### Table: band gap, mean nearest-neighbour distance and Poisson's ratio of crystals that contain antimony

The table lists band gap, mean nearest-neighbour distance and Poisson's ratio for 10 crystals that contain antimony, calculated with PBEsol in VASP 6.6.1. Mean atomic mass comes from the formula alone, not from the calculations.

```
crystal       structure  band gap (eV)  mean atomic mass (u)  mean nearest-neighbour distance (Å)  Poisson's ratio
Al5Sb3AsP            Cm            0.7                 60.61                                2.494             0.27
KBeSb          P6_3/mmc            0.7                 56.62                                2.815             0.20
Al2SbAs           P-6m2            0.0                 62.66                                2.691             0.34
Sc4NiPd3Sb4       P-43m            0.2                 87.07                                2.663             0.29
GaIn3Sb4           Amm2            0.0                112.65                                2.740             0.29
AlGaInSb3          Imm2            0.2                 96.13                                2.692             0.27
B4SbP3             Amm2            0.3                 32.24                                1.987             0.16
AlGa2InSb3P          Pm            0.0                 84.69                                2.539             0.28
Mn3Sb        Cu3Au type            0.0                 71.64                                2.658             0.27
TaNbSb2            Imm2            0.0                129.34                                2.772             0.31
```

Al2SbAs has the highest Poisson's ratio (0.34), B4SbP3 the lowest (0.16). As a rule, though not without exceptions, a crystal with a higher Poisson's ratio has a smaller band gap. The comparison between Sc4NiPd3Sb4 and Mn3Sb breaks the pattern. The Poisson's ratio is 0.29 for Sc4NiPd3Sb4 and 0.27 for Mn3Sb, but the band gap of Sc4NiPd3Sb4, 0.2 eV, is larger than the 0.0 eV found for Mn3Sb. Crystals that contain phosphorus, 3 in all, show a mean Poisson's ratio of 0.24. For the others the mean is 0.28.

As is usual for PBEsol, the calculated band gaps tend to fall short of measured ones.